### Calculated mean nearest-neighbour distance, elastic constant C12, density and Young's modulus of crystals that contain aluminium

This data set lists the mean nearest-neighbour distance, elastic constant C12, density and Young's modulus of 12 crystals that contain aluminium. All values were calculated with SevenNet-0 in SevenNet.

| crystal | structure | mean nearest-neighbour distance (Å) | C12 (GPa) | density (g/cm³) | Young's modulus (GPa) |
|---|---|---|---|---|---|
| MgAl2S4 | spinel | 2.430 | 66 | 2.6 | 85.1 |
| Al2CdS4 | spinel | 2.460 | 75 | 3.5 | 75.0 |
| MnAl3 | Cu3Au type | 2.714 | 81 | 4.0 | 49.4 |
| Al2NiCu | P3m1 | 2.494 | 121 | 5.4 | 100.6 |
| LuYAl2O6 | P-3m1 | 1.941 | 123 | 5.9 | 210.1 |
| Al4Ni3Ag | R-3m | 2.586 | 103 | 5.9 | 102.6 |
| Hf3NbAl12 | Im-3m | 2.862 | 100 | 5.9 | 60.5 |
| Ba2TaAlO6 | Fm-3m | 2.173 | 124 | 7.3 | 206.9 |
| AlAgRhRu | F-43m | 2.694 | 161 | 9.3 | 36.1 |
| TaAl | P4/mmm | 2.859 | 173 | 10.3 | 99.0 |
| AlCo2W | P4/mmm | 2.520 | 205 | 10.8 | 143.9 |
| Hf6AlC7 | R-3m | 2.288 | 157 | 11.5 | 345.3 |

Hf6AlC7 has the highest Young's modulus of all entries, at 345.3 GPa. At the other end is AlAgRhRu, with 36.1 GPa. On the whole, mean nearest-neighbour distance and Young's modulus move in opposite directions: where the mean nearest-neighbour distance is larger, the Young's modulus tends to be lower. The trend does not hold for Al4Ni3Ag and MgAl2S4. Although Al4Ni3Ag has the larger mean nearest-neighbour distance of the two (2.586 Å versus 2.430 Å), its Young's modulus of 102.6 GPa is higher than that of MgAl2S4 (85.1 GPa). Hf3NbAl12 and AlAgRhRu also run against the trend. At 2.862 Å, the mean nearest-neighbour distance of Hf3NbAl12 is larger than that of AlAgRhRu, which is 2.694 Å. Even so, Hf3NbAl12 has the higher Young's modulus: 60.5 GPa, compared with 36.1 GPa for AlAgRhRu.